## Calculated electron affinity, band gap and ionisation energy for single layers

For 11 single layers, I give the electron affinity, band gap and ionisation energy below. These are calculated values, obtained with PBE as implemented in Quantum ESPRESSO 7.5.

<table>
<tr><th>crystal</th><th>electron affinity (eV)</th><th>band gap (eV)</th><th>ionisation energy (eV)</th></tr>
<tr><td>LiAlCl4</td><td>3.1</td><td>4.6</td><td>7.6</td></tr>
<tr><td>ZnSiCl6</td><td>3.8</td><td>3.8</td><td>7.6</td></tr>
<tr><td>CaCdBr4</td><td>4.1</td><td>3.3</td><td>7.4</td></tr>
<tr><td>SnO2</td><td>5.7</td><td>2.6</td><td>8.3</td></tr>
<tr><td>GeSn3O4</td><td>2.6</td><td>2.5</td><td>5.2</td></tr>
<tr><td>GaTeCl</td><td>4.4</td><td>2.3</td><td>6.7</td></tr>
<tr><td>As2S3</td><td>3.7</td><td>2.3</td><td>6.0</td></tr>
<tr><td>Y2Se3</td><td>4.6</td><td>2.1</td><td>6.7</td></tr>
<tr><td>BiSBr</td><td>5.0</td><td>1.7</td><td>6.8</td></tr>
<tr><td>CrI3</td><td>4.5</td><td>1.3</td><td>5.8</td></tr>
<tr><td>CrMoSn2Te6</td><td>4.7</td><td>0.2</td><td>5.0</td></tr>
</table>

The band gap is largest for LiAlCl4 and smallest for CrMoSn2Te6, at 4.6 eV and 0.2 eV respectively. As a rule, the ionisation energy is higher where the band gap is larger, with some exceptions. GeSn3O4 and BiSBr do not fit the tendency. With 2.5 eV against 1.7 eV, GeSn3O4 has the larger band gap, while its ionisation energy of 5.2 eV is lower than the 6.8 eV of BiSBr.